Crystals of space group P-43m that contain nitrogen: calculated band gap, effective electron mass, density and lattice parameter a

The values below are band gap, effective electron mass, density and lattice parameter a of 7 crystals of space group P-43m that contain nitrogen, computed with PBE as implemented in VASP 6.6.1.

```
crystal	band gap (eV)	electron mass (mₑ)	density (g/cm³)	a (Å)
Mg4TiN4	2.29	2.80	2.94	4.8442
B4PN3	1.71	0.35	3.26	3.8968
Sc3AlN4	2.43	0.46	3.33	4.7736
Mg4ZrN4	2.44	0.40	3.36	4.9413
ScB3N4	2.91	0.51	3.50	3.9836
LiZnN	0.76	0.14	4.60	4.9948
Mg4HfN4	2.29	0.35	4.62	4.9210
```

The effective electron mass ranges from 0.14 mₑ for LiZnN to 2.80 mₑ for Mg4TiN4. Where the band gap is larger, the effective electron mass is usually larger too. Mg4ZrN4 has a larger band gap than Mg4TiN4 (2.44 eV against 2.29 eV), yet its effective electron mass is smaller: 0.40 mₑ against 2.80 mₑ. A mean effective electron mass of 1.18 mₑ holds for the 3 crystals that contain magnesium, and a mean of 0.36 mₑ for all others.